# A table of band gap and lattice parameter a for crystals with the cubic perovskite structure

For 12 crystals with the cubic perovskite structure, the band gap and lattice parameter a were calculated with WC using GPAW, and the results are given below.

| crystal | band gap (eV) | a (Å) |
|---|---|---|
| SrRuO3 | 0.00 | 3.908 |
| CaZrO3 | 3.30 | 4.091 |
| GeSnO3 | 1.73 | 3.999 |
| RbNbO3 | 1.46 | 4.022 |
| YGaO3 | 2.71 | 3.829 |
| KTaO3 | 2.10 | 3.991 |
| CsSnI3 | 0.16 | 6.169 |
| LaCuO3 | 0.00 | 3.833 |
| HfGeO3 | 1.41 | 4.072 |
| LaGaO3 | 3.30 | 3.897 |
| LaAuO3 | 0.00 | 4.132 |
| PbZrO3 | 2.32 | 4.133 |

With a lattice parameter a of 4.091 Å, CaZrO3 is very close to RbNbO3 (4.022 Å), but its band gap of 3.30 eV differs clearly from the 1.46 eV of RbNbO3. For these crystals, knowing the lattice parameter a says little about the band gap.